### Volume per atom and degree of spin polarisation near the Fermi level of crystals of space group P-3m1

The volume per atom and degree of spin polarisation near the Fermi level in this table were calculated for 8 crystals of space group P-3m1 with PBEsol. The calculations were run in VASP 6.6.1.

| crystal | volume per atom (Å³) | degree of spin polarisation (%) |
|---|---|---|
| Dy2O3 | 13.233 | 100.00 |
| Eu2O3 | 14.033 | 100.00 |
| Cs2HfVBr6 | 30.010 | 78.35 |
| YScTi2O6 | 11.931 | 55.13 |
| Fe2N3 | 8.083 | 38.10 |
| CaMn2Se3 | 20.969 | 25.87 |
| Ta2CrC3 | 10.175 | 21.84 |
| BaMn2P2 | 18.487 | 6.80 |

No clear connection between the volume per atom and the degree of spin polarisation near the Fermi level can be seen among these crystals. The volume per atom is largest for Cs2HfVBr6 and smallest for Fe2N3, with values of 30.010 Å³ and 8.083 Å³.